A computational survey of elastic constant C13, effective hole mass, Poisson's ratio and effective electron mass in crystals of space group P-4m2

The table below summarises the elastic constant C13, effective hole mass, Poisson's ratio and effective electron mass of 13 crystals of space group P-4m2. All values were obtained from PBEsol calculations performed in the unnamed code.

| crystal | C13 (GPa) | hole mass (mₑ) | Poisson's ratio | electron mass (mₑ) |
|---|---|---|---|---|
| Ba2CdSe2F2 | 38.26 | 0.8 | 0.29 | 0.289 |
| Cd6SeS5 | 53.34 | 0.3 | 0.37 | 0.099 |
| Sc3AgAs2Se2 | 53.54 | 0.9 | 0.45 | 1.333 |
| Ga3CuP2Se2 | 60.16 | 0.2 | 0.28 | 0.067 |
| Al3AsP2 | 62.13 | 0.3 | 0.27 | 0.301 |
| ZrTiCo2Sb2 | 83.33 | 1.2 | 0.27 | 1.875 |
| MgCdO2 | 103.00 | 0.6 | 0.38 | 0.208 |
| Al3AgAs2Se2 | 54.01 | 0.3 | 0.33 | 0.121 |
| LiAl3As2Se2 | 36.60 | 0.4 | 0.29 | 0.356 |
| MgZnCd2O4 | 109.38 | 0.3 | 0.39 | 0.108 |
| KMgScN2 | 9.78 | 1.6 | 0.30 | 0.400 |
| Al3CuP2Se2 | 63.86 | 0.5 | 0.31 | 0.402 |
| LiGa3As2Se2 | 34.36 | 0.2 | 0.28 | 0.080 |

- No clear relationship between the elastic constant C13 and the Poisson's ratio emerges from this table.
- The mean elastic constant C13 is 76.00 GPa for the 4 crystals that contain cadmium and 50.86 GPa for all others.
- Across the table, the elastic constant C13 spans from 9.78 GPa in KMgScN2 up to 109.38 GPa in MgZnCd2O4.
- The elastic constant C13 of Sc3AgAs2Se2 (53.54 GPa) is very close to that of Al3AgAs2Se2 (54.01 GPa), whereas their Poisson's ratios are distinctly different, at 0.45 and 0.33 respectively.

It should be borne in mind that such calculations cannot show whether every crystal considered here can be made, and some are purely hypothetical.